Crystals of three elements: Young's modulus, mean nearest-neighbour distance and minimum optical phonon frequency

The table lists the Young's modulus, mean nearest-neighbour distance and minimum optical phonon frequency of 7 crystals of three elements, all calculated with PET-OMat-S in UPET.

| crystal | Young's modulus (GPa) | mean nearest-neighbour distance (Å) | min. optical phonon at Γ (cm⁻¹) |
|---|---|---|---|
| ThRu2Sn2 (I4/mmm) | 85.8 | 2.77 | 23.31 |
| TlMo6Te8 (R-3) | 56.5 | 2.75 | 31.33 |
| TiGa5Fe2 (I4/mmm) | 117.6 | 2.61 | 97.99 |
| Ni4PtGe3 (Pm) | 65.4 | 2.38 | 69.06 |
| CoIr2Si6 (Immm) | 116.5 | 2.37 | 90.56 |
| WMo2N3 (P6_3/mmc) | 543.6 | 2.18 | 73.68 |
| Si2SnC5 (Cm) | 247.4 | 1.74 | 178.00 |

The mean nearest-neighbour distance ranges from 1.74 Å for Si2SnC5 to 2.77 Å for ThRu2Sn2. The minimum optical phonon frequency and the mean nearest-neighbour distance tend to move in opposite directions: crystals with a higher minimum optical phonon frequency mostly show a smaller mean nearest-neighbour distance. An exception is TiGa5Fe2 against WMo2N3: TiGa5Fe2 has the higher minimum optical phonon frequency of the two (97.99 cm⁻¹ against 73.68 cm⁻¹), yet its mean nearest-neighbour distance of 2.61 Å is larger than that of WMo2N3 (2.18 Å).